Calculated values of mean nearest-neighbour distance, formation energy and density, crystals that contain indium

For 7 crystals that contain indium, the mean nearest-neighbour distance, formation energy and density were calculated with r2SCAN in VASP 6.6.1. The results are given below.

\begin{tabular}{lrrrr}
\hline
crystal & structure & mean nearest-neighbour distance (Å) & formation energy (eV/atom) & density (g/cm³) \\
\hline
GaInCdO4 & R3m & 2.042 & -1.7426 & 6.7 \\
Zn2GaIn3O8 & R-3m & 2.043 & -1.8219 & 6.6 \\
Sc3InN4 & P2\_1/m & 2.245 & -1.6278 & 5.4 \\
InPd6BBi & P-6 & 2.522 & -0.2898 & 11.3 \\
InCu2 & C2/m & 2.567 & 0.0502 & 8.9 \\
In4AsP3 & P-43m & 2.572 & -0.3716 & 4.9 \\
GaIn4Sb4P & Cm & 2.660 & -0.2452 & 5.5 \\
\hline
\end{tabular}

The largest and smallest values of formation energy are found for InCu2 (0.0502 eV/atom) and Zn2GaIn3O8 (-1.8219 eV/atom) respectively. In general, a higher formation energy goes with a larger mean nearest-neighbour distance in this table. Compare GaInCdO4 and Zn2GaIn3O8: the formation energy is -1.7426 eV/atom for GaInCdO4 and -1.8219 eV/atom for Zn2GaIn3O8, so GaInCdO4 has the higher formation energy. Its mean nearest-neighbour distance is nevertheless smaller, at 2.042 Å against 2.043 Å. Of the crystals listed, 3 contain gallium. Their mean formation energy is -1.2699 eV/atom, while the others average -0.5597 eV/atom.